The following 12 crystals of four elements are shown with density, minimum direct gap and mean nearest-neighbour distance. The calculations used r2SCAN+D4 and were run in the unnamed code. Unlike the other values, the mean atomic mass follows directly from the formula.

```json
[
  {"crystal": "MgCd5Te4Se2", "structure": "P3m1", "density (g/cm³)": 5.357, "minimum direct gap (eV)": 0.93, "mean atomic mass (u)": 105, "mean nearest-neighbour distance (Å)": 2.7364},
  {"crystal": "ZnCd5Te4Se2", "structure": "P3m1", "density (g/cm³)": 5.685, "minimum direct gap (eV)": 0.77, "mean atomic mass (u)": 108, "mean nearest-neighbour distance (Å)": 2.7023},
  {"crystal": "BeCd5Te4Se2", "structure": "P3m1", "density (g/cm³)": 5.612, "minimum direct gap (eV)": 0.74, "mean atomic mass (u)": 103, "mean nearest-neighbour distance (Å)": 2.6541},
  {"crystal": "RbLiBrF", "structure": "R3m", "density (g/cm³)": 3.568, "minimum direct gap (eV)": 4.86, "mean atomic mass (u)": 48, "mean nearest-neighbour distance (Å)": 2.6334},
  {"crystal": "La4TeSO4", "structure": "Cmmm", "density (g/cm³)": 6.155, "minimum direct gap (eV)": 2.87, "mean atomic mass (u)": 78, "mean nearest-neighbour distance (Å)": 2.5890},
  {"crystal": "GaIn2As2P", "structure": "Cm", "density (g/cm³)": 5.259, "minimum direct gap (eV)": 0.64, "mean atomic mass (u)": 80, "mean nearest-neighbour distance (Å)": 2.4560},
  {"crystal": "MgAlGaSe4", "structure": "I-4", "density (g/cm³)": 4.114, "minimum direct gap (eV)": 2.97, "mean atomic mass (u)": 62, "mean nearest-neighbour distance (Å)": 2.4224},
  {"crystal": "Mg2Zn3SeS4", "structure": "I-4m2", "density (g/cm³)": 3.546, "minimum direct gap (eV)": 3.01, "mean atomic mass (u)": 45, "mean nearest-neighbour distance (Å)": 2.3793},
  {"crystal": "LiH3Se3C", "structure": "Pna2_1", "density (g/cm³)": 2.534, "minimum direct gap (eV)": 2.27, "mean atomic mass (u)": 32, "mean nearest-neighbour distance (Å)": 1.5974},
  {"crystal": "CuHClF", "structure": "R3m", "density (g/cm³)": 2.923, "minimum direct gap (eV)": 1.46, "mean atomic mass (u)": 30, "mean nearest-neighbour distance (Å)": 1.5443},
  {"crystal": "SeC2S2N2", "structure": "Pnma", "density (g/cm³)": 2.386, "minimum direct gap (eV)": 2.61, "mean atomic mass (u)": 28, "mean nearest-neighbour distance (Å)": 1.4621},
  {"crystal": "AgCNO", "structure": "Cmcm", "density (g/cm³)": 4.216, "minimum direct gap (eV)": 2.62, "mean atomic mass (u)": 37, "mean nearest-neighbour distance (Å)": 1.4334}
]
```

- The mean nearest-neighbour distance ranges from 1.4334 Å for AgCNO to 2.7364 Å for MgCd5Te4Se2.
- A larger mean nearest-neighbour distance goes with a higher mean atomic mass in most cases here.
- An exception is RbLiBrF. It has a larger mean nearest-neighbour distance than GaIn2As2P (2.6334 Å and 2.4560 Å), yet a lower mean atomic mass (48 u and 80 u).

Whether every crystal here can be made is not shown by such calculations. Some exist only on paper.